For this part of the report we calculated the minimum direct gap and bulk modulus of 7 crystals that contain hafnium using PBE in ABINIT, and the results are collected in the table. The mean atomic mass column is simply worked out from each formula.

```
crystal                mean atomic mass (u)  minimum direct gap (eV)  bulk modulus (GPa)
Cs2HfCl6 (Fm-3m)                      73.00                    4.276                 8.6
Rb2HfCl6 (Fm-3m)                      62.46                    4.197                10.2
K2HfCl6 (Fm-3m)                       52.15                    4.123                11.7
Sr2ZrHfO6 (P4/mmm)                    54.09                    3.748               156.2
Ba2ZrHfO6 (P4/mmm)                    64.04                    3.379               152.5
HfTiPb2O6 (Fm-3m)                     73.68                    2.571               168.2
HfNiGe (half-Heusler)                103.27                    1.245               142.8
```

When we compare the minimum direct gap with the bulk modulus, we see that a larger minimum direct gap usually comes with a lower bulk modulus. Sr2ZrHfO6 and HfNiGe depart from this pattern. The minimum direct gap is larger for Sr2ZrHfO6 (3.748 eV) than for HfNiGe (1.245 eV), yet the bulk modulus of Sr2ZrHfO6, at 156.2 GPa, is higher than the 142.8 GPa found for HfNiGe.

The bulk modulus falls steadily along K2HfCl6 11.7 GPa, Rb2HfCl6 10.2 GPa, Cs2HfCl6 8.6 GPa, where one element moves down its group of the periodic table. On average, the bulk modulus is 10.2 GPa for the 3 crystals that contain chlorine and 154.9 GPa for the rest. Of all the crystals in the table, HfTiPb2O6 has the highest bulk modulus (168.2 GPa) and Cs2HfCl6 the lowest (8.6 GPa).